Density and formation energy of crystals that contain tin from calculation

Calculations with VASP at the r2SCAN level yielded the density and formation energy reported below for 8 crystals that contain tin.

<table>
<tr><th>crystal</th><th>density (g/cm³)</th><th>formation energy (eV/atom)</th></tr>
<tr><td>CdSnPbS3 (Pm)</td><td>6.037</td><td>−0.580</td></tr>
<tr><td>Ge2Sn2Te3Se (Cm)</td><td>5.956</td><td>−0.173</td></tr>
<tr><td>ThSn3 (Cu3Au type)</td><td>9.146</td><td>−0.420</td></tr>
<tr><td>Ni3SiSn3 (Cm)</td><td>8.104</td><td>−0.164</td></tr>
<tr><td>Ge3Sn2C3 (P3m1)</td><td>6.021</td><td>0.676</td></tr>
<tr><td>In4Au4Sn3Sb (Pm)</td><td>9.678</td><td>−0.163</td></tr>
<tr><td>ScTaSn2O6 (P4/mmm)</td><td>6.976</td><td>−2.409</td></tr>
<tr><td>Zr10AlSi6Sn (P-31m)</td><td>5.963</td><td>−0.710</td></tr>
</table>

Among the crystals in the table, Ge3Sn2C3 has the highest formation energy (0.676 eV/atom), whereas ScTaSn2O6 has the lowest (−2.409 eV/atom). The data do not reveal a clear dependence of the density on the formation energy.